### Computed layer spacing and maximum atomic spin moment for a set of sheets that contain cobalt

The table below summarises the layer spacing and maximum atomic spin moment of 16 sheets that contain cobalt. All values were obtained from rev-vdW-DF2 calculations performed in VASP 6.6.1.

| crystal | form | layer spacing (Å) | max. spin moment of an atom (μB) |
|---|---|---|---|
| CoI2O8 | 2 layers | 6.97 | 0.07 |
| CoO2 | 4 layers | 4.22 | 0.64 |
| CoC2S2N2 | 2 layers | 5.69 | 0.77 |
| CoSb2Te4 | 2 layers | 13.44 | 0.82 |
| CoBi2Se4 | 2 layers | 12.61 | 0.87 |
| CoI2 | parallel, I over a deeper I | 6.29 | 0.90 |
| CoNiI4 | 2 layers | 6.44 | 1.12 |
| CoAs2PCl2 | 2 layers | 6.64 | 1.50 |
| CoNiBr4 | 2 layers | 6.09 | 2.37 |
| CoBr2 | parallel, Br over Br | 6.64 | 2.42 |
| CoSnCl6 | 2 layers | 5.84 | 2.46 |
| CoCl2 | parallel, Cl over Co | 5.76 | 2.48 |
| CdCoCl4 | 2 layers | 5.76 | 2.50 |
| CoH2O2 | 2 layers | 4.64 | 2.61 |
| Cr3CoS4Br4 | 2 layers | 7.99 | 2.81 |
| FeCoP2S6 | 2 layers | 6.28 | 3.04 |

The maximum atomic spin moment is largest for FeCoP2S6, at 3.04 μB, and smallest for CoI2O8, at 0.07 μB. Comparison of the maximum atomic spin moment with the layer spacing reveals no consistent trend across these crystals.